## Minimum direct gap and density of crystals that contain nitrogen

The table lists minimum direct gap and density for 13 crystals that contain nitrogen, calculated with r2SCAN in the unnamed plane-wave code. The mean atomic mass is derived from the formula rather than computed.

| crystal | minimum direct gap (eV) | density (g/cm³) | mean atomic mass (u) |
|---|---|---|---|
| Mg2ZnC3N6 (C2/m) | 3.714 | 3.0 | 19.5 |
| YSc5In2N8 (R3m) | 1.672 | 5.6 | 41.0 |
| YSc2Ga2N5 (Imm2) | 1.440 | 5.7 | 38.8 |
| Ca4GeN4 (P2_1/c) | 1.840 | 3.5 | 32.1 |
| Sc2GaIn2N5 (R-3m) | 2.195 | 6.7 | 45.9 |
| V3Ga3N8 (P-6) | 0.766 | 4.4 | 33.9 |
| Si3N4 (P31c) | 5.400 | 3.2 | 20.0 |
| Ga4P3N (P-4m2) | 0.906 | 4.5 | 48.2 |
| MgSiN2 (Pna2_1) | 5.178 | 3.1 | 20.1 |
| Ga3InN4 (P6_3mc) | 1.532 | 6.4 | 47.5 |
| YSc2Ga2N5 (R3m) | 1.822 | 5.8 | 38.8 |
| MgGeN2 (P3m1) | 0.645 | 4.3 | 31.2 |
| Zr3N2O3 (Cmcm) | 3.393 | 5.1 | 43.7 |

A higher mean atomic mass generally goes with a higher density in this set. An exception: the mean atomic mass of Ga4P3N is higher than that of YSc2Ga2N5 (R3m) (48.2 u against 38.8 u), whereas its density is lower (4.5 g/cm³ against 5.8 g/cm³). The larger volume per atom of Ga4P3N, 17.71 Å³ against 11.19 Å³ for YSc2Ga2N5 (R3m), explains why it is less dense than YSc2Ga2N5 (R3m) although its atoms are heavier. The mean atomic mass of Ga4P3N (48.2 u) is close to that of Ga3InN4 (47.5 u), yet their density differs clearly, 4.5 g/cm³ against 6.4 g/cm³. Not all of these crystals are necessarily possible to make. Calculations like these do not decide this, and some exist only on paper.